The table below lists the calculated formation energy, volume per atom and band gap of 8 crystals that contain sulfur, obtained with PBE+D3 in CP2K 2026.2.

```
crystal        structure  formation energy (eV/atom)  volume per atom (Å³)  band gap (eV)
Si2GeSnS8           Pmmm                     -0.2390                  19.8          0.000
Zn5SnS6             P3m1                     -0.7826                  21.3          0.424
Hg2SeS              P3m1                     -0.1904                  27.8          0.000
Bi2Sb2TeSe2S3         Pm                     -0.2689                  27.6          0.455
BaS2                C2/c                     -1.5375                  29.4          1.538
Ca5S4O            I4/mmm                     -2.3498                  21.4          2.362
Cd5Hg2TeS6           R3m                     -0.5125                  27.0          0.000
Zn3Bi2S2Cl8         C2/m                     -0.9684                  24.4          2.543
```

If the rows are compared pairwise, the one with the larger band gap usually has the lower formation energy. Against the tendency, Bi2Sb2TeSe2S3 combines a larger band gap than Zn5SnS6 (0.455 eV against 0.424 eV) with a formation energy that is higher (-0.2689 eV/atom against -0.7826 eV/atom). Keep in mind that PBE+D3 usually gives band gaps smaller than those measured.